Below, the electron affinity and band gap of 15 films with (100) faces are shown. These values were obtained from HSE06@PBE calculations in GPAW 26.7.0. A separate method, PBE, was used earlier to relax the structures.

<table>
<tr><th>crystal</th><th>crystal structure</th><th>film</th><th>electron affinity (eV)</th><th>band gap (eV)</th></tr>
<tr><td>AlIn2N3(100)</td><td>Cmc2_1</td><td>15.4 Å</td><td>4.249</td><td>1.7</td></tr>
<tr><td>As2Te3(100)</td><td>C2/m</td><td>20.9 Å</td><td>4.182</td><td>0.9</td></tr>
<tr><td>InAlN2(100)</td><td>Pna2_1</td><td>11.5 Å</td><td>4.113</td><td>2.0</td></tr>
<tr><td>ZrO2(100)</td><td>P4_2/nmc</td><td>7.2 Å</td><td>1.812</td><td>5.4</td></tr>
<tr><td>HfO2(100)</td><td>Pca2_1</td><td>10.6 Å</td><td>2.369</td><td>5.9</td></tr>
<tr><td>KClO3(100)</td><td>Pnma</td><td>20.7 Å</td><td>0.727</td><td>6.9</td></tr>
<tr><td>Pd3Pt3Se2S4(100)</td><td>–</td><td>9 Å, Se at the surface</td><td>5.179</td><td>0.9</td></tr>
<tr><td>SnSiO4(100)</td><td>P2_1</td><td>9.3 Å</td><td>5.241</td><td>4.3</td></tr>
<tr><td>AlGa2Sb2As(100)</td><td>Imm2</td><td>6.4 Å</td><td>4.418</td><td>0.6</td></tr>
<tr><td>MgF2(100)</td><td>rutile</td><td>9.4 Å</td><td>2.755</td><td>8.6</td></tr>
<tr><td>GeSnO4(100)</td><td>Cmmm</td><td>6.5 Å</td><td>7.011</td><td>2.5</td></tr>
<tr><td>Rb2S3(100)</td><td>Cmc2_1</td><td>11.3 Å</td><td>2.701</td><td>2.4</td></tr>
<tr><td>SiO2(100)</td><td>rutile</td><td>19.0 Å</td><td>3.370</td><td>6.4</td></tr>
<tr><td>Ga2SeS2(100)</td><td>Imm2</td><td>5.6 Å</td><td>3.957</td><td>2.7</td></tr>
<tr><td>BaSrF4(100)</td><td>Pmn2_1</td><td>6.0 Å</td><td>1.110</td><td>7.8</td></tr>
</table>

Of all entries, the band gap of MgF2(100) is largest (8.6 eV). That of AlGa2Sb2As(100) is smallest (0.6 eV). When the crystals are compared, a larger electron affinity is usually matched by a smaller band gap.

Against this tendency, the band gap of GeSnO4(100) (2.5 eV) is larger than that of As2Te3(100) (0.9 eV), although GeSnO4(100) has a larger electron affinity (7.011 eV against 4.182 eV). MgF2(100) and Rb2S3(100) have nearly the same electron affinity: 2.755 eV and 2.701 eV. Their band gap differs clearly, 8.6 eV against 2.4 eV. If only the 3 crystals that contain aluminium are taken, the mean band gap is 1.4 eV. For the others, the mean is 4.6 eV.